Volume per atom and minimum optical phonon frequency of crystals that contain phosphorus

Here we collect 11 crystals that contain phosphorus. For each, the volume per atom and minimum optical phonon frequency were calculated with PET-OMat-S, using UPET 0.3.1.

| crystal | structure | volume per atom (Å³) | min. optical phonon at Γ (cm⁻¹) |
|---|---|---|---|
| BiPSe4 | Cm | 35.444 | -44.6 |
| MnRhB2P2 | Pm | 11.144 | 157.4 |
| VCrP2 | P-3m1 | 12.758 | 237.8 |
| PdP2 | C2/c | 17.142 | 123.5 |
| SiGe2P4 | P2_1/m | 23.322 | -119.3 |
| Mo3P2 | P4/mbm | 14.143 | -83.3 |
| In6Sb5P | Pmm2 | 34.681 | 27.4 |
| TaVP2 | Imm2 | 14.690 | 174.0 |
| InBPN | P3m1 | 14.117 | 126.2 |
| In6AsP5 | Pmm2 | 26.953 | 45.3 |
| InBPN | R3m | 14.114 | 137.6 |

Crystals with a larger volume per atom mostly have a lower minimum optical phonon frequency, although this is a tendency rather than a strict rule. An exception appears with In6AsP5 and Mo3P2. The minimum optical phonon frequency of In6AsP5 is higher (45.3 cm⁻¹, against -83.3 cm⁻¹ for Mo3P2), even though In6AsP5 has the larger volume per atom (26.953 Å³, against 14.143 Å³). We see the same kind of departure when comparing BiPSe4 with SiGe2P4. Here BiPSe4 has the larger volume per atom, 35.444 Å³ as opposed to 23.322 Å³, and yet its minimum optical phonon frequency (-44.6 cm⁻¹) is higher than that of SiGe2P4 (-119.3 cm⁻¹). If we separate out the 3 crystals that contain boron, their volume per atom averages 13.125 Å³. For the rest, the average is 22.392 Å³. The volume per atom of Mo3P2 (14.143 Å³) is close to that of InBPN (R3m) (14.114 Å³). Their minimum optical phonon frequency, however, is quite different, -83.3 cm⁻¹ for Mo3P2 and 137.6 cm⁻¹ for InBPN (R3m). Among these crystals, BiPSe4 has the largest volume per atom, at 35.444 Å³, and MnRhB2P2 the smallest volume per atom, at 11.144 Å³. A negative frequency in the table above marks an imaginary phonon mode. Whenever such a mode appears, we conclude that the structure is not stable in the form that was computed.